### Crystals of space group P-6m2 that contain sulfur: volume per atom, density of states at the Fermi level and lattice parameter c

Each row is one of 6 crystals of space group P-6m2 that contain sulfur. The columns give the volume per atom, density of states at the Fermi level and lattice parameter c. These are calculated values, obtained with PBE+D3(BJ) in VASP 6.6.1.

| crystal | volume per atom (Å³) | DOS at the Fermi level (states/eV per atom) | c (Å) |
|---|---|---|---|
| PtTeS | 20.578 | 0.588 | 11.0500 |
| TiMoS4 | 17.730 | 0.229 | 11.8701 |
| TaMoSe2S2 | 19.223 | 0.459 | 12.3083 |
| ReTeS | 20.189 | 0.787 | 12.7287 |
| NbTeS | 21.440 | 1.385 | 12.9354 |
| TaTeS | 21.499 | 1.399 | 13.0762 |

- The highest density of states at the Fermi level belongs to TaTeS (1.399 states/eV per atom). The lowest density of states at the Fermi level belongs to TiMoS4 (0.229 states/eV per atom).
- In most cases, the density of states at the Fermi level is higher where the volume per atom is larger. This is a tendency, not a rule.
- The trend does not hold for PtTeS and ReTeS. Volume per atom: 20.578 Å³ for PtTeS, 20.189 Å³ for ReTeS. Density of states at the Fermi level: 0.588 states/eV per atom for PtTeS, 0.787 states/eV per atom for ReTeS. So PtTeS has the larger volume per atom, but its density of states at the Fermi level is lower.